# Substitution energy and maximum gap near the Fermi level of point defects in crystals that contain tin

The table below lists the substitution energy and maximum gap near the Fermi level of 16 point defects in crystals that contain tin. All values were calculated with r2SCAN in GPAW 26.7.0.

| crystal | crystal structure | defect | substitution energy (eV) | max. gap near the Fermi level (eV) |
|---|---|---|---|---|
| Si5Sn | P3m1 | Bi-doped, cell of 24 atoms | 1.2 | 0.217 |
| Si4Ge5Sn | I-4m2 | B-doped, cell of 30 atoms | 1.0 | 0.278 |
| Si3Ge4Sn | Cm | Bi-doped, cell of 32 atoms | 1.4 | 0.280 |
| Ge2SnTe2Se | Cm | Bi-doped, cell of 24 atoms | 1.0 | 0.304 |
| Si2Sn | I-4m2 | Bi-doped, cell of 30 atoms | 1.3 | 0.419 |
| Sn4Se3S5 | R3m | Nb-doped, cell of 24 atoms | -1.0 | 0.464 |
| SnC | zinc blende | Bi-doped, cell of 32 atoms | 2.6 | 0.510 |
| Si7Sn | I-42m | Ga-doped, cell of 32 atoms | 0.2 | 0.581 |
| SiGe3Sn2N8 | Pm | Bi-doped, cell of 28 atoms | 3.5 | 0.662 |
| SnBiSbSe4 | – | Cd-doped, sheet, cell of 28 atoms | 0.0 | 0.714 |
| Sn2SeO3 | R-3m | As-doped, cell of 24 atoms | 2.3 | 0.895 |
| ZrSn3S8 | R-3m | Se-doped, cell of 24 atoms | 0.2 | 0.958 |
| SiGe2SnO8 | Imm2 | Sb-doped, cell of 36 atoms | 2.7 | 1.866 |
| Rb2SnBr6 | Fm-3m | Pb-doped, cell of 36 atoms | 1.2 | 2.365 |
| Si5SnC6 | R3 | P-doped, cell of 48 atoms | 2.5 | 2.593 |
| TiCd2SnO6 | R3 | In-doped, cell of 40 atoms | 0.3 | 2.627 |

The lowest substitution energy in this set, -1.0 eV, belongs to Nb-doped Sn4Se3S5, and the highest substitution energy, 3.5 eV, belongs to Bi-doped SiGe3Sn2N8. A clear link between substitution energy and maximum gap near the Fermi level is not apparent in this set of crystals.